**A table of Debye temperature, elastic constant C13 and mean nearest-neighbour distance for crystals that contain lithium**

For 12 crystals that contain lithium, the Debye temperature, elastic constant C13 and mean nearest-neighbour distance were calculated with r2SCAN using the unnamed plane-wave code, and the results are collected in the following table. The mean atomic mass follows from the chemical formula alone and is not a result of the calculations.

| crystal | structure | elastic Debye temperature (K) | C13 (GPa) | mean atomic mass (u) | mean nearest-neighbour distance (Å) |
|---|---|---|---|---|---|
| LiPt5 | P6/mmm | 278 | 129 | 163.7 | 2.71 |
| LiIn2BiSe2 | I-4m2 | 177 | 27 | 100.6 | 2.65 |
| Li2MgBi | P4/mmm | 289 | 9 | 61.8 | 3.07 |
| LiNi8 | I4/mmm | 497 | 138 | 52.9 | 2.43 |
| LiTaO3 | R3c | 531 | 85 | 47.2 | 1.94 |
| Li5HfAs2N | P4/mmm | 441 | 18 | 41.9 | 2.24 |
| Li2NbBiO6 | R-3 | 549 | 99 | 41.2 | 1.97 |
| Li5ZrAs2N | P4/mmm | 488 | 17 | 32.2 | 2.25 |
| Li5Zr2 | R-3m | 275 | 12 | 31.0 | 2.74 |
| LiCoO2 | R-3m | 740 | 68 | 24.5 | 1.96 |
| LiAlSi | P4/nmm | 460 | 16 | 20.7 | 2.59 |
| Li8GeO6 | P6_3cm | 722 | 46 | 14.9 | 1.88 |

Where the Debye temperature is higher, the mean nearest-neighbour distance is mostly smaller. Compared with LiIn2BiSe2, Li2MgBi has the higher Debye temperature (289 K against 177 K). Even so, its mean nearest-neighbour distance is larger: 3.07 Å against 2.65 Å.